## Distance to the site's neighbours and change in volume per atom across molybdenum-doped crystals that contain iridium

The table below lists the distance to the site's neighbours and change in volume per atom of 6 molybdenum-doped crystals that contain iridium, all calculated with MACE-MPA-0 in MACE.

| crystal | crystal structure | defect | mean distance to neighbours (Å) | change in volume (%) |
|---|---|---|---|---|
| Ti3In3Ir2 | P-62m | Mo-doped, cell of 24 atoms | 2.91 | -0.6 |
| NbIr | P4/mmm | Mo-doped, cell of 32 atoms | 2.80 | -0.5 |
| VIr3 | Cu3Au type | Mo-doped, cell of 32 atoms | 2.73 | 0.4 |
| IrRu | Cm | Mo-doped, cell of 30 atoms | 2.73 | 0.5 |
| VIr | P4/mmm | Mo-doped, cell of 32 atoms | 2.71 | 0.7 |
| Ir | fcc | Mo-doped, cell of 27 atoms | 2.71 | 0.5 |

On the whole, change in volume per atom and distance to the site's neighbours move in opposite directions here. Where the change in volume per atom is larger, the distance to the site's neighbours is usually smaller.